# Minimum optical phonon frequency, elastic constant C13 and shear modulus of crystals of space group P-3m1 that contain selenium

For 9 crystals of space group P-3m1 that contain selenium, the table reports the minimum optical phonon frequency, elastic constant C13 and shear modulus, computed at the PBE+D3(BJ) level in the unnamed plane-wave code.

```json
[
  {"crystal": "Zr3HfSe8", "min. optical phonon at Γ (cm⁻¹)": 60.36, "C13 (GPa)": 9, "shear modulus (GPa)": 27},
  {"crystal": "VSnSe4", "min. optical phonon at Γ (cm⁻¹)": 29.54, "C13 (GPa)": 25, "shear modulus (GPa)": 19},
  {"crystal": "GeSeS", "min. optical phonon at Γ (cm⁻¹)": 28.74, "C13 (GPa)": 15, "shear modulus (GPa)": 21},
  {"crystal": "Al2SeS", "min. optical phonon at Γ (cm⁻¹)": 23.81, "C13 (GPa)": 10, "shear modulus (GPa)": 20},
  {"crystal": "Ge3Se2S4", "min. optical phonon at Γ (cm⁻¹)": 23.22, "C13 (GPa)": 14, "shear modulus (GPa)": 23},
  {"crystal": "ZrPtSe2S2", "min. optical phonon at Γ (cm⁻¹)": 22.68, "C13 (GPa)": 17, "shear modulus (GPa)": 33},
  {"crystal": "W2Se3S", "min. optical phonon at Γ (cm⁻¹)": 18.25, "C13 (GPa)": 12, "shear modulus (GPa)": 46},
  {"crystal": "Zr2Se3S", "min. optical phonon at Γ (cm⁻¹)": 12.30, "C13 (GPa)": 15, "shear modulus (GPa)": 17},
  {"crystal": "Al2SeS2", "min. optical phonon at Γ (cm⁻¹)": -111.26, "C13 (GPa)": 9, "shear modulus (GPa)": 20}
]
```

The values of the shear modulus and of the elastic constant C13 appear unrelated across these crystals.

Phonon frequencies are listed with imaginary values shown as negative numbers. Any such value means that the structure, as given, is not stable.